In this experiment 15 hafnium vacancies were calculated with PET-OMat-S in UPET 0.3.1, and their maximum shift of a host atom, defect formation energy and outward shift of the neighbours are set out below.

```
crystal,crystal structure,defect,max. shift of a host atom (Å),defect formation energy (eV),mean outward shift of neighbours (Å)
ZrHf3O8,P2/m,"Hf vacancy (site 2 of 2), cell of 23 atoms",0.48,17.0,0.21
HfSiC2,P6_3mc,"Hf vacancy, cell of 31 atoms",0.25,7.4,0.05
HfTiNbN3,Imm2,"Hf vacancy, cell of 29 atoms",0.23,2.3,0.07
Hf2CN,P-3m1,"Hf vacancy, cell of 35 atoms",0.16,5.9,0.14
ZrHf4C5,C2/m,"Hf vacancy (site 2 of 2), cell of 29 atoms",0.14,9.0,0.13
Hf4N3,R3m,"Hf vacancy (site 1 of 4), cell of 27 atoms",0.11,3.1,0.10
ZrHf2CN2,P3m1,"Hf vacancy (next to 3 C and 3 N), cell of 23 atoms",0.11,4.7,0.09
Hf5SiN8,F-43m,"Hf vacancy (4-fold site), cell of 27 atoms",0.11,11.5,0.11
ZrHfN2,P-6m2,"Hf vacancy, cell of 47 atoms",0.10,3.8,0.10
HfTiCN,R3m,"Hf vacancy, cell of 27 atoms",0.10,5.2,0.08
HfOs,R-3m,"Hf vacancy, +2% biaxial strain in the (111) plane, cell of 31 atoms",0.09,5.2,0.04
HfNi2Si2,I4/mmm,"Hf vacancy, cell of 24 atoms",0.06,3.7,0.00
Zr3Hf,P-6m2,"Hf vacancy, cell of 35 atoms",0.06,2.4,0.02
Hf,hcp,"Hf vacancy, cell of 35 atoms",0.05,2.3,0.01
HfPtSi,half-Heusler,"Hf vacancy, cell of 23 atoms",0.03,4.5,-0.02
```

The maximum shift of a host atom and the outward shift of the neighbours broadly go together: crystals whose maximum shift of a host atom is larger mostly have a larger outward shift of the neighbours. An exception is the Hf vacancy in HfSiC2: its maximum shift of a host atom is larger than that of the Hf vacancy in Hf5SiN8 (0.25 Å against 0.11 Å), yet its outward shift of the neighbours is smaller (0.05 Å against 0.11 Å). Of the crystals in the table, the Hf vacancy in ZrHf3O8 has the largest maximum shift of a host atom, at 0.48 Å, and the Hf vacancy in HfPtSi the smallest, at 0.03 Å. The defects are treated as neutral, and the pure elements serve as the reference for the atoms exchanged.